A look at defect formation energy and maximum shift of a host atom in silicon vacancies in crystals that contain germanium

Calculations with PBEsol in GPAW give the defect formation energy and maximum shift of a host atom of 12 silicon vacancies in crystals that contain germanium, collected in the table below.

| crystal | crystal structure | defect | defect formation energy (eV) | max. shift of a host atom (Å) |
|---|---|---|---|---|
| Si14GeC | P3m1 | Si vacancy (site 2 of 14), cell of 47 atoms | 2.79 | 0.671 |
| SiGeO4 | P2_1 | Si vacancy, cell of 23 atoms | 15.09 | 0.642 |
| Si8Ge7C | C2 | Si vacancy (site 4 of 4), cell of 31 atoms | 2.34 | 0.578 |
| Si7GeSn4 | Pm | Si vacancy (site 5 of 7), cell of 23 atoms | 1.64 | 0.524 |
| SiGe | Pmma | Si vacancy, −1.2% biaxial strain in the (100) plane, cell of 31 atoms | 2.90 | 0.492 |
| Si3Ge4Sn | Pmm2 | Si vacancy (site 2 of 2), cell of 31 atoms | 2.31 | 0.480 |
| SiGe2 | I4_1/amd | Si vacancy, cell of 29 atoms | 2.64 | 0.393 |
| SiGe5 | I-4m2 | Si vacancy, cell of 29 atoms | 2.52 | 0.385 |
| Si5Ge6Sn | Pmm2 | Si vacancy (site 3 of 3), cell of 23 atoms | 2.49 | 0.354 |
| Si5Ge | C2/m | Si vacancy (site 3 of 5), cell of 23 atoms | 2.67 | 0.314 |
| Si7Ge5 | Cm | Si vacancy (site 4 of 7), cell of 23 atoms | 2.76 | 0.311 |
| W2MoSi5Ge | Cm | Si vacancy (next to 3 Ge, 1 Mo, 2 Si and 4 W), cell of 26 atoms | 2.57 | 0.196 |

The Si vacancy in Si14GeC tops the list for maximum shift of a host atom with 0.671 Å, while the Si vacancy in W2MoSi5Ge comes last with 0.196 Å. Knowing the maximum shift of a host atom of a crystal here says little about its defect formation energy. Only neutral defects are considered, and the energies count atoms as exchanged with the pure elements.